Results for crystals that contain oxygen, Debye temperature and Young's modulus

Below are the Debye temperature and Young's modulus for 17 crystals that contain oxygen, calculated with WC as implemented in SIESTA 5.4.2.

```
crystal            structure  elastic Debye temperature (K)  Young's modulus (GPa)
KLaTi2O6               Fm-3m                            689                  294.0
BaSrTiSnO6             F-43m                            579                  261.8
CaCuO2                P4/mmm                            576                  190.6
TaNbP2O10               P4mm                            548                  180.8
BaNbO3      cubic perovskite                            541                  261.5
K2TaBiO6               Fm-3m                            519                  234.1
BaSnO3      cubic perovskite                            509                  241.9
KNbO3                    R3m                            503                  153.8
BaTaO3      cubic perovskite                            474                  265.9
NiO                rock salt                            464                  156.6
MgZnO2                Pmc2_1                            447                  107.1
AlFeBi2O6                 R3                            414                  174.8
KNa3O2                 Pn-3m                            346                   43.5
BaSrO2                 P-6m2                            343                  111.5
Zn3CdO4                 Amm2                            302                   73.8
CaZn3O4                 Amm2                            298                   57.8
Cu2O                   Pn-3m                             84                    6.2
```

The Debye temperature spans from 84 K for Cu2O up to 689 K for KLaTi2O6. There is a general tendency for the Young's modulus to be higher where the Debye temperature is higher, with some exceptions. One pair that goes against the trend is CaCuO2 and BaTaO3. The Debye temperature is 576 K for CaCuO2 and 474 K for BaTaO3, while the Young's modulus is 190.6 GPa and 265.9 GPa, so the Young's modulus of CaCuO2 is lower despite its higher Debye temperature. The same happens with TaNbP2O10 and BaSnO3, where TaNbP2O10 has a higher Debye temperature of 548 K against 509 K for BaSnO3 and still ends up with a lower Young's modulus, 180.8 GPa as opposed to 241.9 GPa.